Here we compare 13 crystals of space group C2/m by their formation energy, maximum atomic spin moment and band gap on the k-point mesh. The values are not measured but calculated, with PBE+U in VASP 6.6.1. Zero stands for any gap under 0.1 eV. The mean atomic mass follows from the formula of each crystal and is not among the calculated results.

```
crystal,mean atomic mass (u),formation energy (eV/atom),max. spin moment of an atom (μB),gap on the k-point mesh (eV)
Ti2Cr2Bi2O11,47,-2.395,2.4,0.00
Na2Nb4Mn2O13,35,-2.742,4.6,1.70
Li4TiNi3O8,24,-2.012,1.6,0.00
Cs2V6O13,37,-2.421,1.1,1.53
Na2V2NiF14,25,-2.670,1.8,0.18
Fe2CoBi3O9,63,-1.582,4.2,1.30
Li3Mn2GaO6,25,-2.203,3.8,1.65
Co4Pb2O9F2,49,-1.304,2.5,0.00
Cs4Rb2Co2O5,69,-1.368,2.5,1.51
Na2Cr9O19,27,-1.941,2.6,0.00
Ti2V2Sb2O11,36,-2.548,1.1,0.00
K6Ni2O5,33,-1.289,1.6,1.95
Cs4K2Ni2O5,62,-1.250,1.6,2.13
```

The band gap on the k-point mesh and the formation energy of these crystals do not appear to be related in any clear way. Cs2V6O13 and Cs4Rb2Co2O5 have nearly the same band gap on the k-point mesh (1.53 eV and 1.51 eV), but clearly different formation energy (-2.421 eV/atom and -1.368 eV/atom).